The values in the table are not measured but calculated: change in volume per atom, distance to the site's neighbours and density of states near the Fermi level for 15 hafnium-doped crystals, obtained with r2SCAN in VASP.

```
crystal    crystal structure                      defect  change in volume (%)  mean distance to neighbours (Å)  DOS within 0.4 eV of the Fermi level (states/eV per atom)
Sc                       fcc  Hf-doped, cell of 27 atoms                 −0.67                           3.2240                                                       1.72
Nb3Al                  Pm-3n  Hf-doped, cell of 32 atoms                  0.81                           3.0447                                                       1.14
Ti3In               P6_3/mmc  Hf-doped, cell of 24 atoms                  1.19                           2.9799                                                       1.11
ScOs2               P6_3/mmc  Hf-doped, cell of 36 atoms                 −0.03                           3.0751                                                       0.85
Sc2C               CdI2 type  Hf-doped, cell of 27 atoms                 −0.69                           2.2037                                                       0.75
TiCr2            cubic Laves  Hf-doped, cell of 24 atoms                  1.32                           2.8866                                                       0.61
TiTaAl2                 Cmmm  Hf-doped, cell of 36 atoms                  0.72                           2.8810                                                       0.57
Zr4Co7Si6              Im-3m  Hf-doped, cell of 34 atoms                 −0.28                           2.7389                                                       0.51
SrAg2                   Imma  Hf-doped, cell of 24 atoms                 −2.97                           3.4402                                                       0.51
ZrTi3N4                Pm-3m  Hf-doped, cell of 32 atoms                 −0.38                           2.1506                                                       0.42
TiAl3                 I4/mmm  Hf-doped, cell of 36 atoms                  1.02                           2.8529                                                       0.40
TiTaAl6               P4/mmm  Hf-doped, cell of 32 atoms                  1.05                           2.8498                                                       0.31
Ti2CS               P6_3/mmc  Hf-doped, cell of 32 atoms                  1.34                           2.2308                                                       0.30
ZrReSi                 P-62m  Hf-doped, cell of 27 atoms                 −0.28                           2.8608                                                       0.24
KCu4Se3               P4/mmm  Hf-doped, cell of 32 atoms                 −6.68                           3.0299                                                       0.23
```

Looking down the change in volume per atom column, the largest value belongs to Hf-doped Ti2CS (1.34 %) and the smallest to Hf-doped KCu4Se3 (−6.68 %). For this set, the change in volume per atom and the distance to the site's neighbours appear to be unrelated. With changes in volume per atom of 1.32 % and 1.34 %, Hf-doped TiCr2 and Hf-doped Ti2CS are close in change in volume per atom, but their distances to the site's neighbours (2.8866 Å and 2.2308 Å) are not. Averaged over the 7 crystals that contain titanium, the change in volume per atom is 0.89 %, against −1.35 % for the remaining crystals.